# Results for crystals that contain lutetium: formation energy, refractive index, static permittivity and birefringence

Using VASP 6.6.1 with PBEsol, I obtained the formation energy, refractive index, static permittivity and birefringence of 15 crystals that contain lutetium, listed in the table below.

| crystal | formation energy (eV/atom) | long-wavelength refractive index | static relative permittivity | birefringence, extraordinary less ordinary index |
|---|---|---|---|---|
| Li2LuYF8 (I-4) | −3.762 | 1.543 | 8.1 | 0.033 |
| KLuF4 (R-3m) | −3.758 | 1.490 | 8.7 | 0.003 |
| LuAlO3 (P3m1) | −3.231 | 1.976 | 12.0 | −0.079 |
| LuBO3 (R-3c) | −3.141 | 1.875 | 12.7 | −0.093 |
| Lu2TaNbSi4O16 (P-4m2) | −3.090 | 2.076 | 13.0 | 0.086 |
| NaLuS2 (R-3m) | −1.848 | 2.347 | 13.3 | −0.344 |
| LuInO3 (R-3) | −2.613 | 2.131 | 14.0 | −0.069 |
| Lu3YO6 (R3) | −3.546 | 2.037 | 14.9 | −0.107 |
| LuYO3 (R3c) | −3.718 | 2.042 | 15.2 | −0.054 |
| LuYAl2O6 (P-3m1) | −3.407 | 1.968 | 15.7 | −0.050 |
| LuScAl2O6 (P-3m1) | −3.409 | 2.006 | 16.5 | −0.069 |
| LuSbO3 (R-3) | −2.425 | 2.294 | 20.0 | −0.103 |
| Ba2LuSbO6 (Fm-3m) | −2.845 | 2.097 | 24.1 | 0.000 |
| LiLuO2 (R-3m) | −2.952 | 2.012 | 29.5 | −0.233 |
| Lu2InSbO6 (R3) | −2.479 | 2.321 | 45.3 | −0.086 |

There is a general tendency for the refractive index to be higher when the formation energy is higher. For LuBO3 and LuYO3, the trend is reversed: LuBO3 has the higher formation energy of the two (−3.141 eV/atom and −3.718 eV/atom), but the refractive index of LuBO3 (1.875) is lower than that of LuYO3 (2.042). Another exception concerns LuAlO3 and Lu3YO6. Although the formation energy of LuAlO3 is higher (−3.231 eV/atom compared with −3.546 eV/atom), its refractive index (1.976) is lower than that of Lu3YO6 (2.037). The refractive index ranges from 1.490 for KLuF4 to 2.347 for NaLuS2.